### Computed values of band gap, Young's modulus and elastic constant C12 for crystals of two elements

Listed here are 8 crystals of two elements together with their band gap, Young's modulus and elastic constant C12, each value having been calculated at the SG4 level in VASP 6.6.1.

```
crystal     structure  band gap (eV)  Young's modulus (GPa)  C12 (GPa)
HgSe      zinc blende          0.000                     39      45.77
HgS       zinc blende          0.000                     43      54.03
InSb      zinc blende          0.000                     52      34.08
InO            I4/mmm          0.575                     60     104.05
InAs      zinc blende          0.000                     67      45.20
Mg2C     antifluorite          0.587                    195       0.77
TeO3             R-3c          1.345                    226     −19.96
Be2C     antifluorite          0.953                    518      20.96
```

As a rule, those crystals whose band gap is larger also have a Young's modulus that is higher. Not every crystal fits. InO has a larger band gap than InAs (0.575 eV against 0.000 eV), but a lower Young's modulus (60 GPa against 67 GPa).